# Aluminium-doped crystals: distance to the site's neighbours and substitution energy

Below are 10 aluminium-doped crystals with their distance to the site's neighbours and substitution energy. All values are calculated: PBEsol, run in VASP 6.6.1.

```
crystal     crystal structure                      defect  mean distance to neighbours (Å)  substitution energy (eV)
Hf3SnO8                  Immm  Al-doped, cell of 24 atoms                            1.970                       4.8
YSc5N6                   P2/m  Al-doped, cell of 24 atoms                            2.174                       2.3
LiTiO2                   R-3m  Al-doped, cell of 28 atoms                            1.926                       0.7
SiGe2C                   P3m1  Al-doped, cell of 36 atoms                            2.132                       0.2
CdZnS2                  P-4m2  Al-doped, cell of 32 atoms                            2.297                       0.1
Hf2ZnCuSi4              P-4m2  Al-doped, cell of 32 atoms                            2.550                      -0.1
SnPb3S4                  Cmmm  Al-doped, cell of 32 atoms                            2.593                      -0.2
WSnO4                   P2_13  Al-doped, cell of 24 atoms                            1.822                      -0.5
Nb2Cd3P4                P-43m  Al-doped, cell of 36 atoms                            2.387                      -1.0
SiGe3O8                   R-3  Al-doped, cell of 24 atoms                            1.943                      -2.2
```

The distance to the site's neighbours does not track the substitution energy here, as far as I can see. The substitution energy ranges from -2.2 eV for Al-doped SiGe3O8 to 4.8 eV for Al-doped Hf3SnO8. The energies assume neutral defects. Atoms added or removed come from or go to the pure elements.